Calculated product of resistivity and mean free path and Drude plasma energy (method PBE, code VASP 6.6.1) are tabulated for 8 crystals of space group P-6m2 that contain nitrogen. Mean atomic masses are taken from the chemical formula, not calculated.

\begin{tabular}{lrrr}
\hline
crystal & resistivity × mean free path (×10⁻¹⁶ Ω m²) & mean atomic mass (u) & Drude plasma energy (eV) \\
\hline
TaW2N3 & 8.24 & 98 & 5.83 \\
CrW2N3 & 10.33 & 77 & 3.91 \\
W2MoN3 & 6.50 & 84 & 6.71 \\
TiMoN2 & 10.68 & 43 & 3.64 \\
HfMoN2 & 9.21 & 76 & 4.00 \\
Ti2TaN3 & 13.93 & 53 & 3.18 \\
ZrTiN2 & 14.36 & 42 & 4.31 \\
ZrMoN2 & 14.62 & 54 & 3.22 \\
\hline
\end{tabular}

The product of resistivity and mean free path ranges from 6.50 ×10⁻¹⁶ Ω m² for W2MoN3 to 14.62 ×10⁻¹⁶ Ω m² for ZrMoN2. Where the product of resistivity and mean free path is larger, the mean atomic mass is usually lower. Compare ZrMoN2 and TiMoN2: product of resistivity and mean free path 14.62 ×10⁻¹⁶ Ω m² and 10.68 ×10⁻¹⁶ Ω m², mean atomic mass 54 u and 43 u. Despite the larger product of resistivity and mean free path, ZrMoN2 has the higher mean atomic mass.